# Calculated outward shift of the neighbours, maximum atomic spin moment and maximum gap near the Fermi level for chlorine vacancies

Listed below are the outward shift of the neighbours, maximum atomic spin moment and maximum gap near the Fermi level of 18 chlorine vacancies, as calculated with r2SCAN in VASP.

| crystal | crystal structure | defect | mean outward shift of neighbours (Å) | max. spin moment of an atom (μB) | max. gap near the Fermi level (eV) |
|---|---|---|---|---|---|
| Li3ClO | Pm-3m | Cl vacancy, cell of 39 atoms | -0.014 | 0.0 | 2.5 |
| BaCl2 | Pnma | Cl vacancy (3-fold site), cell of 23 atoms | 0.010 | 0.0 | 4.3 |
| BaClF | P4/nmm | Cl vacancy, cell of 23 atoms | -0.008 | 0.0 | 4.6 |
| CsCl | rock salt | Cl vacancy, cell of 31 atoms | 0.031 | 0.0 | 4.5 |
| CaCl2 | Pnnm | Cl vacancy, cell of 23 atoms | -0.102 | 0.0 | 4.0 |
| KFeCl4 | P2_1/c | Cl vacancy (site 2 of 4), cell of 23 atoms | 1.452 | 3.9 | 1.6 |
| Cs2TeCl6 | Fm-3m | Cl vacancy, cell of 35 atoms | -0.239 | 0.4 | 1.0 |
| PbCl2 | fluorite | Cl vacancy, cell of 23 atoms | -0.009 | 0.1 | 3.0 |
| K5ICl4 | R-3m | Cl vacancy (site 1 of 2), cell of 29 atoms | 0.040 | 0.0 | 2.8 |
| KCl | rock salt | Cl vacancy, cell of 31 atoms | 0.017 | 0.0 | 4.5 |
| AlCl3 | – | Cl vacancy, sheet, cell of 31 atoms | -0.015 | 0.1 | 3.0 |
| NaCl | rock salt | Cl vacancy, cell of 31 atoms | -0.007 | 0.0 | 4.3 |
| CsRbPdCl6 | F-43m | Cl vacancy, cell of 35 atoms | 0.039 | 0.5 | 0.8 |
| Ca3AsCl3 | Pm-3m | Cl vacancy, cell of 27 atoms | 0.016 | 0.0 | 1.2 |
| CsSrCl3 | Cmcm | Cl vacancy (5-fold site), cell of 29 atoms | -0.024 | 0.0 | 4.3 |
| K2PdCl4 | P4/mmm | Cl vacancy, cell of 27 atoms | 0.106 | 0.7 | 1.9 |
| CsRbICl | P4mm | Cl vacancy, cell of 31 atoms | 0.195 | 0.0 | 4.0 |
| RbNiCl3 | P6_3/mmc | Cl vacancy, cell of 29 atoms | 0.056 | 1.6 | 1.1 |

Crystals with a larger maximum gap near the Fermi level mostly have a smaller maximum atomic spin moment. This does not hold for the Cl vacancy in PbCl2 and the Cl vacancy in Ca3AsCl3. The maximum gap near the Fermi level of the Cl vacancy in PbCl2 is larger (3.0 eV against 1.2 eV), but its maximum atomic spin moment of 0.1 μB is larger than the 0.0 μB of the Cl vacancy in Ca3AsCl3.